### Minimum direct gaps of crystals that contain oxygen

For 7 crystals that contain oxygen, the table gives the minimum direct gaps as calculated with revPBE. The calculations were run in FLEUR. The relaxation of the structures was done separately, with PBEsol, before these calculations. The mean atomic mass in the table is not a result of the calculations. It follows directly from the formula.

| crystal | structure | minimum direct gap (eV) | mean atomic mass (u) |
|---|---|---|---|
| AlBO3 | R-3c | 6.1 | 17.2 |
| Li2TaSbO6 | R-3 | 3.6 | 41.3 |
| NaNbO3 | Amm2 | 3.0 | 32.8 |
| PbSb2O6 | P-31m | 2.5 | 60.7 |
| BaSrTiO4 | I4mm | 2.1 | 48.1 |
| TiO2 | rutile | 1.9 | 26.6 |
| MgZnO2 | P3m1 | 1.9 | 30.4 |

Knowing the minimum direct gap of one of these crystals doesn't tell you much about its mean atomic mass.